Crystals of space group Imm2 that contain oxygen: lattice parameter c and band gap

The table lists the lattice parameter c and band gap of 6 crystals of space group Imm2 that contain oxygen, calculated with revTPSS in VASP 6.6.1. No calculation is involved in the mean atomic mass, which is determined by the formula.

| crystal | c (Å) | mean atomic mass (u) | band gap (eV) |
|---|---|---|---|
| Hf2SiGeO8 | 6.083 | 48.81 | 2.4 |
| LaLuAl2O6 | 5.276 | 46.38 | 4.4 |
| SiGeSn2O8 | 6.033 | 38.84 | 1.7 |
| LaYAl2O6 | 5.333 | 37.78 | 4.1 |
| Zr2SiGeO8 | 6.155 | 34.26 | 2.3 |
| LaScAl2O6 | 5.245 | 33.38 | 3.7 |

Crystals with a larger band gap tend to have a smaller lattice parameter c. The tendency does not hold for Hf2SiGeO8 and SiGeSn2O8. Although Hf2SiGeO8 has the larger band gap, 2.4 eV compared with 1.7 eV, its lattice parameter c of 6.083 Å is larger than the 6.033 Å of SiGeSn2O8. The 3 crystals that contain lanthanum have a mean lattice parameter c of 5.285 Å, the others one of 6.090 Å.